The following minimum direct gap, Poisson's ratio and electronic permittivity of 7 crystals with the cubic perovskite structure that contain fluorine were calculated with Quantum ESPRESSO 7.5 at the PBE level.

```
crystal,minimum direct gap (eV),Poisson's ratio,electronic relative permittivity
CsCaF3,7.0,0.2611,2.313
RbMgF3,7.1,0.2376,2.187
KMgF3,7.3,0.2339,2.065
KCdF3,4.5,0.3330,2.304
CsSrF3,6.3,0.2828,2.201
CsCdF3,4.2,0.3071,2.608
KZnF3,5.2,0.2988,2.378
```

A larger minimum direct gap generally goes with a lower Poisson's ratio across these crystals. KCdF3 and CsCdF3 go against this tendency: KCdF3 has the larger minimum direct gap (4.5 eV against 4.2 eV), yet its Poisson's ratio is higher (0.3330 against 0.3071). The Poisson's ratios span 0.2339 (KMgF3) to 0.3330 (KCdF3).